# Elastic constant C11, elastic constant C12, shear modulus and elastic constant C33 for crystals that contain silicon

Covered here: 10 crystals that contain silicon, each with its elastic constant C11, elastic constant C12, shear modulus and elastic constant C33 as calculated by PET-MAD-S 1.6+D3(BJ) in UPET 0.3.1.

```
crystal,structure,C11 (GPa),C12 (GPa),shear modulus (GPa),C33 (GPa)
SiSe2,I-42d,52.38,2.79,19.3,49.1
Cu2HgSiS4,I-42m,104.98,72.18,27.8,93.5
Hf3Si3N8,P-6,198.74,131.17,47.1,328.0
ZrSiSe,P4/nmm,201.97,65.68,66.0,90.1
Ti2Pt2SiGe,P-4m2,275.56,103.49,69.6,240.0
ZrSiC2,R3m,277.60,76.07,60.0,348.1
ZnSiN2,P3m1,344.11,126.57,105.8,424.6
Hf3Si3N8,R-3m,371.27,193.60,87.1,491.2
TiSiC2,R3m,373.16,99.76,100.9,375.7
Si6SnC7,R3m,420.23,103.55,154.8,490.0
```

Values of elastic constant C33 range from 49.1 GPa for SiSe2 up to 491.2 GPa for Hf3Si3N8 (R-3m). As a rule, though not always, the entries with a higher elastic constant C11 also show a higher elastic constant C33. Consider ZrSiSe and Cu2HgSiS4. Although the elastic constant C11 of ZrSiSe is higher (201.97 GPa against 104.98 GPa), its elastic constant C33 is lower: 90.1 GPa against 93.5 GPa.